The values below are calculated, not measured. They give the Poisson's ratio, Debye temperature and birefringence of 12 crystals that contain yttrium, from PBEsol runs in VASP 6.6.1.

| crystal | structure | Poisson's ratio | elastic Debye temperature (K) | birefringence, extraordinary less ordinary index |
|---|---|---|---|---|
| YTaGe2O8 | I-4m2 | 0.31 | 533 | 0.1445 |
| YAlN2 | P-4m2 | 0.38 | 416 | 0.0823 |
| Y4MgZnS8 | F-43m | 0.33 | 316 | 0.0000 |
| Y2ScAlO6 | P-6m2 | 0.31 | 586 | -0.0181 |
| YScAl2O6 | P-3m1 | 0.29 | 701 | -0.0585 |
| Y2O3 | R-3c | 0.31 | 482 | -0.0587 |
| LuYO3 | R32 | 0.31 | 419 | -0.0617 |
| YClO | P4/nmm | 0.30 | 376 | -0.0628 |
| Y2GaInO6 | R3 | 0.33 | 466 | -0.0717 |
| YScAlInO6 | R3 | 0.29 | 568 | -0.0738 |
| YScIn2N4 | R-3m | 0.28 | 533 | -0.1120 |
| NaYSe2 | R-3m | 0.24 | 275 | -0.3534 |

- Of all crystals here, YTaGe2O8 has the highest birefringence. Its value is 0.1445. The lowest birefringence belongs to NaYSe2, with -0.3534.
- In most cases, a crystal with a higher birefringence also has a higher Poisson's ratio. This is a tendency, not a law.
- Compare YScAl2O6 and Y2GaInO6: birefringence -0.0585 and -0.0717, Poisson's ratio 0.29 and 0.33. Here the crystal with the higher birefringence has the lower Poisson's ratio, against the trend.